The table lists work function and surface energy for 10 films with (100) faces. All values were calculated with PBE in Quantum ESPRESSO.

```
crystal	crystal structure	film	work function (eV)	surface energy (J/m²)
Nb3B2(100)	P4/mbm	9.3 Å	3.896	3.121
TaRuN(100)	P4/nmm	4.5 Å	4.331	2.692
TiSi(100)	Pnma	13.1 Å	2.947	2.334
WMoSi4(100)	C2/m	12.2 Å	4.527	2.310
MnFeNi2(100)	I-4m2	5.3 Å	4.449	2.123
ZrHfSi2(100)	P2_1/m	10.6 Å	3.598	1.804
BaPd2As2(100)	I4/mmm	9.0 Å	3.717	0.621
LaZn2InAs(100)	P4/nmm	4.7 Å	4.119	0.511
InAg(100)	C2/m	9.6 Å	4.051	0.458
PdPtSn8(100)	C222	6.5 Å	4.051	0.423
```

The surface energy ranges from 0.423 J/m² for PdPtSn8(100) to 3.121 J/m² for Nb3B2(100). Surface energy and work function show no clear relation in this table. TiSi(100) and WMoSi4(100) have nearly the same surface energy, 2.334 J/m² and 2.310 J/m². Their work function differs clearly, 2.947 eV against 4.527 eV.